# Maximum zone-centre phonon frequency without LO shift, effective electron mass, refractive index and static permittivity computed for crystals of space group I4/mmm

Calculations with PBEsol in VASP gave the maximum zone-centre phonon frequency without LO shift, effective electron mass, refractive index and static permittivity of the 7 crystals of space group I4/mmm listed here.

| crystal | max. phonon at Γ, no LO shift (cm⁻¹) | electron mass (mₑ) | long-wavelength refractive index | static relative permittivity |
|---|---|---|---|---|
| Li2SiN2 | 1253.1 | 0.337 | 2.124 | 6.61 |
| Li2GeN2 | 949.3 | 0.415 | 2.086 | 6.33 |
| Na2HgS2 | 371.4 | 0.346 | 2.018 | 7.09 |
| Mg3Zn2O5 | 608.0 | 0.269 | 2.002 | 14.56 |
| SrC2 | 1861.4 | 0.463 | 1.929 | 9.76 |
| CaO2 | 921.2 | 1.372 | 1.870 | 20.31 |
| Li2CN2 | 2062.2 | 0.741 | 1.662 | 5.14 |

The crystals with the larger effective electron mass generally had the lower refractive index. Compared with Mg3Zn2O5, Li2GeN2 had a larger effective electron mass, 0.415 mₑ against 0.269 mₑ, but a higher refractive index, 2.086 against 2.002, contrary to the tendency.